So we have 17 crystals of four elements. For each, the table shows the mean nearest-neighbour distance, density and minimum optical phonon frequency, calculated with MACE-MPA-0. The code was MACE.

| crystal | structure | mean nearest-neighbour distance (Å) | density (g/cm³) | min. optical phonon at Γ (cm⁻¹) |
|---|---|---|---|---|
| YSc2InN4 | I-4m2 | 2.260 | 5.71 | 142.10 |
| ScNb2InO8 | P2 | 1.974 | 5.31 | 115.40 |
| Mg2Sb3AsO12 | Cmm2 | 1.960 | 5.64 | 107.25 |
| YScBi2O6 | R3 | 2.208 | 7.07 | 92.22 |
| Li2SnPbO4 | P-6m2 | 2.131 | 5.76 | 57.53 |
| La2AlGaO6 | R-3 | 2.035 | 6.71 | 41.67 |
| Li4InAu2Sn | R3m | 2.818 | 7.80 | 39.59 |
| Pd2IrRuGe2 | P4/nmm | 2.447 | 11.43 | -25.95 |
| Cs4SnPb3Br12 | Im-3m | 3.232 | 4.32 | -27.31 |
| BaSrHf2O6 | I-42m | 2.227 | 7.80 | -40.52 |
| Sr3Hf2SnO9 | P-3m1 | 2.230 | 6.96 | -106.98 |
| Ti2SnPbS6 | P4/mmm | 2.552 | 4.80 | -137.71 |
| AlCuSn2O6 | Pmm2 | 2.017 | 5.85 | -159.07 |
| TiRuBi2O6 | R-3m | 2.077 | 8.38 | -176.71 |
| CaZr2ZnO6 | P4/mmm | 2.239 | 4.47 | -184.69 |
| NaNdZr2O6 | Fm-3m | 2.247 | 5.18 | -276.14 |
| Cd2AgH3O | P4/mmm | 2.254 | 6.27 | -296.14 |

In this set of crystals, the mean nearest-neighbour distance and the minimum optical phonon frequency don't show a clear connection.

Let's read the phonon table. Any frequency below zero is an imaginary frequency. When one shows up, this form of the structure is not stable.